# Computed work function and surface energy of selected films with (100) faces

Calculated values of work function and surface energy are given below for 17 films with (100) faces. All were obtained with r2SCAN in GPAW.

| crystal | crystal structure | film | work function (eV) | surface energy (J/m²) |
|---|---|---|---|---|
| YC2(100) | I4/mmm | 3.6 Å | 3.45 | 1.146 |
| TiAl(100) | P4/nmm | 8.4 Å | 3.80 | 1.585 |
| CeCu2Si2(100) | I4/mmm | 4.0 Å | 3.81 | 1.704 |
| SrPd2Ge2(100) | I4/mmm | 8.7 Å | 3.85 | 0.985 |
| LaGa3Cu(100) | I4mm | 4.2 Å | 4.05 | 1.156 |
| HfVSi(100) | P4/nmm | 5.4 Å | 4.18 | 2.734 |
| NiRuSiGe(100) | P2_1 | 13.9 Å | 4.28 | 2.039 |
| Hf2Al3(100) | Fdd2 | 4.7 Å | 4.41 | 1.877 |
| NiCu6(100) | C2/m | 8.3 Å | 4.59 | 1.749 |
| NiCu2Ag(100) | I-4m2 | 5.5 Å | 4.65 | 1.613 |
| FeSe2(100) | Pnnm | 16.5 Å | 4.66 | 1.723 |
| W2MoSi6(100) | C2/m | 3.9 Å | 4.79 | 2.328 |
| TiW3(100) | C2/m | 8.9 Å | 4.83 | 3.158 |
| NiAs2(100) | Pnnm | 11.8 Å | 4.85 | 1.348 |
| OsS2(100) | Pnnm | 9.0 Å | 4.94 | 2.211 |
| PdP2(100) | C2/c | 8.8 Å | 5.21 | 1.109 |
| TaNbSe8(100) | P422 | 17.6 Å | 5.46 | 0.081 |

At the ends of the range of the surface energy stand TiW3(100) (3.158 J/m²) and TaNbSe8(100) (0.081 J/m²). For the crystals listed, the surface energy shows no clear dependence on the work function. For TiW3(100) (4.83 eV) and NiAs2(100) (4.85 eV), the work function is nearly the same, whereas the surface energy is 3.158 J/m² for the former and 1.348 J/m² for the latter.